We calculated the effective electron mass and energy above the bulk of 13 sheets that contain sulfur with r2SCAN+D3(BJ), using GPAW 26.7.0, and collect the results in the table below.

```
crystal            form  electron mass (mₑ)  energy above the bulk (J/m²)
Mo4Se7S        2 layers               0.546                         0.454
ZrSeS          2 layers               0.484                         0.355
Mo2SeS3    single layer               0.473                         0.435
W2TeS3     single layer               0.426                         0.458
ZrPtSe2S2      2 layers               0.410                         0.413
SnSeS          5 layers               0.355                         0.320
Ga4Se3S        2 layers               0.334                         0.256
W3SeS5         2 layers               0.314                         0.468
SiS2           4 layers               0.274                         0.304
In4Se3S    single layer               0.215                         0.252
Ga2TeS     single layer               0.213                         0.273
GaInS2         3 layers               0.212                         0.267
In4TeSeS2      2 layers               0.206                         0.235
```

In general, the energy above the bulk increases with the effective electron mass, so that a larger effective electron mass mostly goes along with a higher energy above the bulk. This trend is not without exceptions. ZrSeS has a larger effective electron mass than W3SeS5 (0.484 mₑ against 0.314 mₑ), yet its energy above the bulk is lower (0.355 J/m² against 0.468 J/m²). Separating the 3 crystals that contain indium from the rest gives mean values of the energy above the bulk of 0.251 J/m² and 0.374 J/m², respectively. Of all entries, the energy above the bulk is highest for W3SeS5, at 0.468 J/m², and lowest for In4TeSeS2, at 0.235 J/m².